The table lists net spin moment per atom, Fermi velocity and mean nearest-neighbour distance for 8 crystals of space group R3m, calculated with LDA in CP2K.

```
crystal  net moment per atom (μB)  mean Fermi velocity (×10⁵ m/s)  mean nearest-neighbour distance (Å)
KTiPI                         0.2                           1.134                                2.738
KTiPBr                        0.2                           1.009                                2.677
MnZnTe2                       1.2                           2.283                                2.632
KTiPCl                        0.2                           1.191                                2.632
CdCoTe2                       0.5                           2.770                                2.551
MgCuPI                        0.0                           3.259                                2.537
Mn2SbBr                       0.0                           2.657                                2.497
CrCuIN                        0.8                           2.580                                2.094
```

As mean nearest-neighbour distance rises, Fermi velocity mostly falls. Against this tendency, the mean nearest-neighbour distance of CdCoTe2 exceeds that of CrCuIN (2.551 Å against 2.094 Å), while its Fermi velocity is higher: 2.770 ×10⁵ m/s against 2.580 ×10⁵ m/s. Of all entries, MgCuPI has the highest Fermi velocity (3.259 ×10⁵ m/s) and KTiPBr the lowest (1.009 ×10⁵ m/s).